## Density, volume per atom, band gap and effective hole mass: crystals that contain hydrogen

We calculated the density, volume per atom, band gap and effective hole mass of 17 crystals that contain hydrogen with PBEsol, using VASP 6.6.1. The table collects the results.

| crystal | density (g/cm³) | volume per atom (Å³) | band gap (eV) | hole mass (mₑ) |
|---|---|---|---|---|
| Rb4HCl3 (Imma) | 2.8 | 33.444 | 3.311 | 2.485 |
| Sr8Sb4H2O (I4/mmm) | 4.8 | 28.074 | 0.944 | 0.430 |
| Li4HI3 (Pm-3m) | 3.7 | 23.185 | 3.321 | 1.213 |
| K2Na2H3Cl (I4/mmm) | 1.5 | 21.845 | 2.503 | 1.087 |
| Cs2MnH3F3 (Fmm2) | 3.7 | 18.835 | 1.505 | 2.627 |
| PbHCl (P4/nmm) | 7.3 | 18.521 | 1.491 | 0.370 |
| SrH2 (fluorite) | 3.1 | 16.247 | 0.489 | 0.308 |
| SrHF (half-Heusler) | 3.7 | 16.023 | 4.390 | 5.491 |
| Ba2Na2H3F3 (P-4m2) | 4.3 | 14.806 | 3.295 | 2.019 |
| BaAlGaH2O3 (P-62c) | 4.6 | 12.716 | 2.710 | 1.125 |
| Al2H2C (I-4m2) | 1.8 | 12.674 | 1.439 | 0.948 |
| RbKAl2H8 (Cmmm) | 2.2 | 11.838 | 2.152 | 0.800 |
| CaGeH2O4 (I-42d) | 3.7 | 10.153 | 4.259 | 2.567 |
| KLuZnH6 (P3m1) | 5.4 | 9.814 | 0.863 | 0.360 |
| Li3AlH6 (R-3) | 1.0 | 8.521 | 3.373 | 1.001 |
| TiWH2O6 (R3) | 6.5 | 8.447 | 1.863 | 0.973 |
| AlHO2 (Pa-3) | 3.7 | 6.762 | 5.434 | 1.082 |

Crystals with a larger effective hole mass mostly have a larger band gap too. Li3AlH6 and Cs2MnH3F3 are one counterexample. The effective hole mass of Cs2MnH3F3 (2.627 mₑ) is larger than that of Li3AlH6 (1.001 mₑ), but the band gap of Cs2MnH3F3 (1.505 eV) is smaller than that of Li3AlH6 (3.373 eV). The band gap ranges from 0.489 eV for SrH2 up to 5.434 eV for AlHO2.